# Crystals of space group P-4m2 and their Poisson's ratio, density and elastic constant C11

Here we look at 9 crystals of space group P-4m2. For each one, PET-OMAD-S calculations in UPET gave the Poisson's ratio, density and elastic constant C11 shown in the table.

\begin{tabular}{lrrr}
\hline
crystal & Poisson's ratio & density (g/cm³) & C11 (GPa) \\
\hline
AlBN2 & 0.2370 & 3.4 & 538.1 \\
GaAlN2 & 0.2617 & 4.7 & 362.6 \\
WSiC2 & 0.4511 & 8.5 & 347.1 \\
GaInN2 & 0.3001 & 6.6 & 268.1 \\
In2PN & 0.3115 & 5.7 & 170.2 \\
GaInP2 & 0.2900 & 4.5 & 124.2 \\
GaInAs2 & 0.2840 & 5.5 & 103.5 \\
HgZnTe2 & 0.3358 & 6.9 & 71.1 \\
CsKMgSe2 & 0.3338 & 3.5 & 37.8 \\
\hline
\end{tabular}

As a rule, the higher the Poisson's ratio, the higher the density, though not without exceptions. An exception is CsKMgSe2: its Poisson's ratio is higher than that of GaInAs2 (0.3338 against 0.2840), yet its density is lower (3.5 g/cm³ against 5.5 g/cm³). A similar Poisson's ratio does not mean a similar density. HgZnTe2 and CsKMgSe2 have a Poisson's ratio of 0.3358 and 0.3338, but a density of 6.9 g/cm³ and 3.5 g/cm³. Among these crystals, AlBN2 has the lowest density (3.4 g/cm³) and WSiC2 the highest (8.5 g/cm³).